The table covers 17 crystals of space group R3m. Its columns give the volume per atom, transverse speed of sound and Young's modulus, computed with SevenNet-l3i5 in SevenNet.

| crystal | volume per atom (Å³) | transverse speed of sound (km/s) | Young's modulus (GPa) |
|---|---|---|---|
| ScAl2Ga2N5 | 11.91 | 3.935 | 177.1 |
| VMoC | 11.92 | 2.924 | 173.0 |
| MgZnO2 | 12.33 | 3.218 | 114.0 |
| TiMoC | 12.68 | 3.013 | 167.1 |
| Y2Sc2InN5 | 13.14 | 4.154 | 250.1 |
| CoPdSO | 13.24 | 2.222 | 92.0 |
| TaWC | 13.53 | 1.938 | 159.3 |
| TiNbSiC | 13.53 | 3.521 | 180.1 |
| CoNiRu2Si8 | 13.93 | 2.118 | 69.3 |
| HfTaSiC | 14.80 | 2.647 | 204.4 |
| Ga5AsP4 | 21.35 | 2.945 | 94.0 |
| Al4AsP3 | 21.40 | 3.809 | 100.6 |
| CaZrPd2Sn2 | 23.73 | 1.835 | 62.4 |
| Mg2Zn3TeSe4 | 26.22 | 2.016 | 47.2 |
| MgHg3Se2S2 | 27.94 | 1.501 | 38.5 |
| ZrSnSe3 | 30.84 | 1.457 | 28.6 |
| GaHgSbTe | 33.18 | 1.428 | 34.9 |

Of all the crystals here, Y2Sc2InN5 has the highest transverse speed of sound: 4.154 km/s. At the other end sits GaHgSbTe, with 1.428 km/s. Compare the transverse speed of sound with the Young's modulus. In most cases the crystal whose transverse speed of sound is higher also has the higher Young's modulus.

Compare Al4AsP3 and HfTaSiC. Al4AsP3 has the higher transverse speed of sound, 3.809 km/s against 2.647 km/s. But its Young's modulus, 100.6 GPa, is lower than the 204.4 GPa of HfTaSiC. Another counter-example is MgZnO2 compared with VMoC. The higher transverse speed of sound belongs to MgZnO2, with 3.218 km/s against 2.924 km/s. Even so, MgZnO2 has a Young's modulus of 114.0 GPa, which is lower than the 173.0 GPa of VMoC. Take the averages. The 3 crystals that contain selenium come to 1.658 km/s in transverse speed of sound, and the rest to 2.836 km/s.